Listed below are the mean nearest-neighbour distance, formation energy and lattice parameter c of 12 crystals of space group Cmmm that contain aluminium. All values were obtained from LDA calculations in Quantum ESPRESSO.

\begin{tabular}{lrrr}
\hline
crystal & mean nearest-neighbour distance (Å) & formation energy (eV/atom) & c (Å) \\
\hline
Al3Cu5 & 2.4582 & -0.2191 & 4.000 \\
TiAl2 & 2.6828 & -0.4595 & 3.928 \\
Al3Pt5 & 2.5787 & -0.9277 & 3.915 \\
Al3Pd5 & 2.5600 & -0.8721 & 3.904 \\
Al3Ni5 & 2.4024 & -0.5930 & 3.678 \\
AlWS4 & 2.3293 & -0.7313 & 3.368 \\
Y2ScAlN4 & 2.2035 & -1.7536 & 3.223 \\
ScAlIn2N4 & 2.1646 & -0.8526 & 3.151 \\
ScAlGa2N4 & 2.0621 & -1.1174 & 2.991 \\
NbAlO4 & 1.9180 & -3.1642 & 2.954 \\
Al3InN4 & 2.0475 & -1.1043 & 2.952 \\
Al2Co & 2.4455 & -0.3551 & 2.913 \\
\hline
\end{tabular}

Among the listed crystals, the lattice parameter c is largest for Al3Cu5 (4.000 Å) and smallest for Al2Co (2.913 Å). The mean nearest-neighbour distance tends to increase with the lattice parameter c: crystals whose lattice parameter c is larger mostly have a larger mean nearest-neighbour distance. Compared with Al2Co, ScAlIn2N4 has a larger lattice parameter c (3.151 Å against 2.913 Å) and nevertheless a smaller mean nearest-neighbour distance (2.1646 Å against 2.4455 Å). The series Al3Ni5 3.678 Å, Al3Pd5 3.904 Å, Al3Pt5 3.915 Å differs only in one element, taken from successive periods of the same group. The lattice parameter c increases throughout.